Crystals of two elements: maximum zone-centre phonon frequency without LO shift, density and minimum direct gap

Using SIESTA with revPBE, the maximum zone-centre phonon frequency without LO shift, density and minimum direct gap were calculated for 11 crystals of two elements, and the results are collected in the table below.

| crystal | max. phonon at Γ, no LO shift (cm⁻¹) | density (g/cm³) | minimum direct gap (eV) |
|---|---|---|---|
| WO3 (Cmcm) | 976.6 | 6.63 | 1.50 |
| Al4C3 (R-3m) | 845.1 | 2.89 | 1.98 |
| MgF2 (P4_2/mnm) | 484.4 | 2.87 | 6.61 |
| Ge3N4 (P6_3/m) | 848.8 | 4.93 | 1.49 |
| Ga2O3 (R-3c) | 628.8 | 5.98 | 2.30 |
| In2O3 (R-3c) | 542.5 | 6.69 | 0.86 |
| AlP (zinc blende) | 432.1 | 2.27 | 3.18 |
| CsCl (CsCl type) | 67.3 | 3.70 | 5.14 |
| SiO2 (P3_221) | 1103.1 | 2.49 | 6.06 |
| CdF2 (P4_2/mnm) | 425.2 | 5.01 | 3.13 |
| ZnF2 (P4_2/mnm) | 477.1 | 4.50 | 4.10 |

Looking at the minimum direct gap, the two ends of the range are MgF2 with 6.61 eV and In2O3 with 0.86 eV. The density and the minimum direct gap tend to move in opposite directions, so a higher density usually comes with a smaller minimum direct gap. MgF2 departs from this tendency: its density is higher than that of AlP (2.87 g/cm³ against 2.27 g/cm³), yet its minimum direct gap is larger (6.61 eV against 3.18 eV). A mean minimum direct gap of 4.61 eV is found for the 3 crystals that contain fluorine, while the other crystals have a mean of 2.81 eV. With 2.89 g/cm³ and 2.87 g/cm³, Al4C3 and MgF2 are very close in density. Their minimum direct gap, however, is 1.98 eV for Al4C3 and 6.61 eV for MgF2.